The table lists the elastic constant C12, elastic constant C44 and minimum optical phonon frequency of 10 crystals of space group R3m that contain carbon, all calculated with PET-OMat-S in UPET.

```
crystal      C12 (GPa)  C44 (GPa)  min. optical phonon at Γ (cm⁻¹)
Al2TeC           30.20      18.95                              106
CdSiTeC          49.42       9.10                               65
Si5Ge3Sn3C5      56.60      60.74                               42
SnC4             82.59      23.41                               44
ZrNbMoC2        101.17      81.50                              118
NbSi4C5         102.95      46.60                               79
ZrVWC2          107.89     103.92                              109
ZrTiWC2         109.12     103.74                              120
VSiC2           120.39      51.86                              165
TiNb3C2N2       167.98     141.65                               97
```

TiNb3C2N2 has the highest elastic constant C12 in the table, 167.98 GPa, and Al2TeC has the lowest elastic constant C12, 30.20 GPa. On the whole, the crystals with the higher elastic constant C44 also have the higher elastic constant C12. Compare Si5Ge3Sn3C5 and NbSi4C5. The elastic constant C44 of Si5Ge3Sn3C5 is higher, 60.74 GPa against 46.60 GPa, but its elastic constant C12 is lower: 56.60 GPa against 102.95 GPa. We cannot tell from such calculations whether every crystal here can be made. A few of them exist only on paper.